For 7 crystals of space group C2/m that contain lead, the band gap and formation energy given here were calculated with LDA, using CP2K.

```
crystal,band gap (eV),formation energy (eV/atom)
SiSnPb,0.0,0.27
GePb3,0.0,0.13
SnPb2TeS2,0.0,-0.45
CdSn2PbS4,0.2,-0.53
Pb5Te4S,0.4,-0.42
Ge3PbO8,0.8,-1.72
Pb2OF2,2.6,-1.92
```

- Averaged over the 3 crystals that contain tin, the band gap is 0.1 eV. For the others it is 1.0 eV.
- A tendency can be seen for the band gap to be smaller in those crystals whose formation energy is higher.
- Pb5Te4S and SnPb2TeS2 illustrate that the relation is not strict: Pb5Te4S has the higher formation energy of the two (-0.42 eV/atom against -0.45 eV/atom), yet the larger band gap (0.4 eV against 0.0 eV).